### Computed density of states near the Fermi level, maximum shift of a host atom and defect formation energy for selected carbon interstitials

Using VASP with r2SCAN, the density of states near the Fermi level, maximum shift of a host atom and defect formation energy were calculated for each of 9 carbon interstitials, and the table records the results.

| crystal | crystal structure | defect | DOS within 0.4 eV of the Fermi level (states/eV per atom) | max. shift of a host atom (Å) | defect formation energy (eV) |
|---|---|---|---|---|---|
| HfC | rock salt | C interstitial, cell of 33 atoms | 0.14 | 0.3 | 4.2 |
| Hf2TiC3 | P-3m1 | C interstitial, cell of 25 atoms | 0.17 | 0.4 | 3.2 |
| Si4GeC | P3m1 | C interstitial, cell of 25 atoms | 0.19 | 0.6 | 2.6 |
| Ti2CS | P6_3/mmc | C interstitial, cell of 33 atoms | 0.33 | 0.6 | 3.5 |
| TaC | NiAs type | C interstitial, cell of 37 atoms | 0.35 | 0.2 | 4.0 |
| NiGe2 | fluorite | C interstitial, cell of 25 atoms | 0.38 | 0.6 | 4.1 |
| TiH2 | fluorite | C interstitial, cell of 49 atoms | 0.44 | 0.1 | 1.9 |
| Ti8N5 | P-4m2 | C interstitial, cell of 27 atoms | 0.54 | 2.9 | -2.0 |
| CdPt3 | Cu3Au type | C interstitial, cell of 33 atoms | 0.74 | 0.1 | 0.9 |

When the crystals were compared by density of states near the Fermi level and by defect formation energy, a higher density of states near the Fermi level was mostly matched by a lower defect formation energy. Comparing the C interstitial in NiGe2 with the C interstitial in Hf2TiC3 gave a counterexample. The density of states near the Fermi level of the C interstitial in NiGe2, 0.38 states/eV per atom, was higher than that of the C interstitial in Hf2TiC3, 0.17 states/eV per atom, whereas its defect formation energy, 4.1 eV, was higher than the 3.2 eV found for the C interstitial in Hf2TiC3. Taking only the 5 crystals that contain carbon, we obtained a mean density of states near the Fermi level of 0.24 states/eV per atom, compared with 0.53 states/eV per atom for all others. The highest density of states near the Fermi level in the table belonged to the C interstitial in CdPt3, at 0.74 states/eV per atom, while the C interstitial in HfC had the lowest density of states near the Fermi level, at 0.14 states/eV per atom.

The defects carried no charge. Their energies assumed that atoms were exchanged with the pure elements.